For 12 point defects in crystals that contain carbon we calculated the outward shift of the neighbours and maximum shift of a host atom with PET-OMat-S, using UPET. The results are collected in the table below.

| crystal | crystal structure | defect | mean outward shift of neighbours (Å) | max. shift of a host atom (Å) |
|---|---|---|---|---|
| WSiC2 | R3m | Si vacancy, cell of 27 atoms | 0.286 | 0.307 |
| NbSiC2 | P6_3mc | Si vacancy, cell of 31 atoms | 0.255 | 0.299 |
| TiSi4C5 | R3m | Si vacancy (site 1 of 4), cell of 39 atoms | 0.245 | 0.268 |
| SiC | Imm2 | Si vacancy (site 3 of 3), cell of 29 atoms | 0.197 | 0.295 |
| ZrHfC2 | R-3m | Hf vacancy, cell of 27 atoms | 0.135 | 0.136 |
| Si4GeC3 | Pm | Si vacancy (site 4 of 8), cell of 31 atoms | 0.134 | 0.419 |
| ZrHf4CN4 | R3m | Hf vacancy (site 2 of 4), cell of 29 atoms | 0.101 | 0.115 |
| Hf3TiC4 | R-3m | Hf vacancy (site 1 of 2), cell of 31 atoms | 0.094 | 0.102 |
| HfWC | P3m1 | W vacancy, cell of 26 atoms | 0.081 | 0.114 |
| Hf4CN3 | I4/mmm | Hf vacancy (next to 2 C and 4 N), cell of 31 atoms | 0.073 | 0.098 |
| SnC | P6_3mc | C vacancy (site 2 of 2), +0.8% biaxial strain in the (0001) plane, cell of 31 atoms | -0.023 | 0.038 |
| MoSi2C3 | P3m1 | C vacancy (site 5 of 6), cell of 47 atoms | -0.244 | 0.284 |

Sorting by maximum shift of a host atom and by outward shift of the neighbours gives broadly similar orders, since crystals with a larger maximum shift of a host atom tend to have a larger outward shift of the neighbours. A counterexample: the C vacancy in MoSi2C3 (maximum shift of a host atom 0.284 Å, outward shift of the neighbours -0.244 Å) and the Hf vacancy in Hf3TiC4 (maximum shift of a host atom 0.102 Å, outward shift of the neighbours 0.094 Å). The maximum shift of a host atom of the C vacancy in MoSi2C3 is larger, yet its outward shift of the neighbours is smaller. A second exception is the Si vacancy in Si4GeC3, which has a larger maximum shift of a host atom than the Si vacancy in TiSi4C5 (0.419 Å against 0.268 Å), yet its outward shift of the neighbours is smaller than that of the Si vacancy in TiSi4C5 (0.134 Å against 0.245 Å). Of the crystals listed, the Si vacancy in Si4GeC3 has the largest maximum shift of a host atom (0.419 Å) and the C vacancy in SnC has the smallest maximum shift of a host atom (0.038 Å).